Calculations with LDA in VASP give the maximum zone-centre phonon frequency without LO shift, density of states near the Fermi level and minimum optical phonon frequency of the 7 crystals of space group Cmmm collected in the table.

```
crystal,"max. phonon at Γ, no LO shift (cm⁻¹)",DOS within 0.2 eV of the Fermi level (states/eV per atom),min. optical phonon at Γ (cm⁻¹)
TiRe,282.24,0.94,217.42
Al2Co,479.05,0.42,-109.86
NbSi,410.35,0.52,-79.90
TiTa,166.97,1.65,37.04
VWO4,746.13,0.56,140.22
NbW,239.74,0.57,170.83
TiTaSi2,385.37,0.51,30.96
```

As a rule, though not always, the crystals whose density of states near the Fermi level is higher are also those whose minimum optical phonon frequency is higher. Compare TiTa with NbW. The density of states near the Fermi level of TiTa is 1.65 states/eV per atom, that of NbW 0.57 states/eV per atom, and yet the minimum optical phonon frequency of TiTa (37.04 cm⁻¹) is lower than that of NbW (170.83 cm⁻¹). By convention, imaginary phonon frequencies are printed here as negative numbers. Any such value tells us that the structure is not stable in this form.